## Calculated maximum zone-centre phonon frequency without LO shift, product of resistivity and mean free path and basal-plane Drude plasma energy of crystals of two elements

We calculated the maximum zone-centre phonon frequency without LO shift, product of resistivity and mean free path and basal-plane Drude plasma energy of 10 crystals of two elements with PBE+D3(BJ), using VASP 6.6.1. The results are collected in the table.

| crystal | max. phonon at Γ, no LO shift (cm⁻¹) | resistivity × mean free path (×10⁻¹⁶ Ω m²) | basal-plane Drude plasma energy (eV) |
|---|---|---|---|
| GaAg (WC type) | 192.13 | 10.4 | 7.7 |
| NbTe2 (CdI2 type) | 259.25 | 15.5 | 4.3 |
| Ca2P (R-3m) | 259.98 | 31.7 | 2.4 |
| TaS2 (CdI2 type) | 376.63 | 12.7 | 5.7 |
| VS2 (CdI2 type) | 449.71 | 12.1 | 4.4 |
| GeSe2 (CdI2 type) | 275.03 | 44.7 | 2.1 |
| NbTe2 (P6_3/mmc) | 265.29 | 17.9 | 3.4 |
| TiSe2 (CdI2 type) | 312.67 | 30.6 | 3.1 |
| TiTe2 (CdI2 type) | 283.02 | 20.5 | 3.9 |
| TaTe2 (P6_3/mmc) | 221.09 | 18.5 | 3.4 |

Of the crystals in the table, GeSe2 has the largest product of resistivity and mean free path (44.7 ×10⁻¹⁶ Ω m²) and GaAg the smallest (10.4 ×10⁻¹⁶ Ω m²). Crystals with a larger product of resistivity and mean free path mostly have a lower basal-plane Drude plasma energy. The tendency does not hold for TiTe2 and NbTe2 (P6_3/mmc). With 20.5 ×10⁻¹⁶ Ω m² against 17.9 ×10⁻¹⁶ Ω m², TiTe2 has the larger product of resistivity and mean free path, but with 3.9 eV against 3.4 eV, its basal-plane Drude plasma energy is higher.